Listed below are the maximum atomic spin moment, work function and density of states near the Fermi level of 9 films that contain manganese. None of the values is taken from experiment: each was calculated with PBEsol, with SIESTA 5.4.2 used for the runs. The geometries were taken from an earlier relaxation carried out with PBE.

```
crystal        crystal structure                     film  max. spin moment of an atom (μB)  work function (eV)  DOS within 0.2 eV of the Fermi level (states/eV per atom)
Mn3Cu2O5(001)                  –  11 Å, Cu at the surface                             4.254               4.616                                                      0.395
Mn2TeS(11-20)                R3m                    6.3 Å                             4.674               4.965                                                      0.484
MnGaGe(100)               P4/nmm                    9.9 Å                             2.808               4.482                                                      0.486
MnGa(101)                 P4/mmm                   13.1 Å                             3.144               4.480                                                      0.589
MnInNi2(110)             Heusler                    8.6 Å                             4.059               4.336                                                      0.656
MnNiSb(110)         half-Heusler                    4.2 Å                             4.058               4.229                                                      0.679
LaMn2Ge2(101)             I4/mmm                   11.4 Å                             3.214               4.357                                                      0.805
MnFeCo2(010)                Immm                    6.1 Å                             3.502               4.577                                                      1.043
MnFe6(100)                  C2/m                    8.9 Å                             2.927               3.917                                                      1.097
```

If the crystals are compared pairwise, the one with the larger work function mostly has the lower density of states near the Fermi level. Exceptions do occur. For MnFeCo2(010), a work function of 4.577 eV is found together with a density of states near the Fermi level of 1.043 states/eV per atom, and for MnInNi2(110), a work function of 4.336 eV together with a density of states near the Fermi level of 0.656 states/eV per atom. Thus MnFeCo2(010) has the larger work function, but its density of states near the Fermi level is higher.